Below are the mean nearest-neighbour distance, density, estimated Vickers hardness and bulk modulus of 10 crystals that contain arsenic. All values were calculated with r2SCAN+D4 in the unnamed plane-wave code.

\begin{tabular}{lrrrrr}
\hline
crystal & structure & mean nearest-neighbour distance (Å) & density (g/cm³) & estimated Vickers hardness (GPa) & bulk modulus (GPa) \\
\hline
Ga4AsP3 & Amm2 & 2.361 & 4.50 & 8.43 & 86 \\
GaAs & zinc blende & 2.444 & 5.35 & 7.30 & 75 \\
Al4AsP3 & Amm2 & 2.375 & 2.74 & 7.56 & 89 \\
Ga3InAs4 & P-43m & 2.478 & 5.43 & 6.28 & 70 \\
InAs & zinc blende & 2.636 & 5.59 & 4.38 & 59 \\
GaIn3As4 & P-43m & 2.534 & 5.55 & 4.89 & 63 \\
GaAlAs2 & R3m & 2.447 & 4.53 & 7.03 & 76 \\
In3AsP2 & I-4m2 & 2.569 & 5.05 & 4.90 & 66 \\
AlAs & zinc blende & 2.451 & 3.73 & 6.82 & 78 \\
BAs & zinc blende & 2.064 & 5.26 & 21.03 & 144 \\
\hline
\end{tabular}

Crystals with a larger mean nearest-neighbour distance mostly have a lower estimated Vickers hardness. In3AsP2 goes against this tendency: its mean nearest-neighbour distance is larger than that of GaIn3As4 (2.569 Å against 2.534 Å), yet its estimated Vickers hardness is higher (4.90 GPa against 4.89 GPa). For the 4 crystals that contain indium, the mean estimated Vickers hardness comes to 5.11 GPa. The remaining crystals have a mean of 9.70 GPa.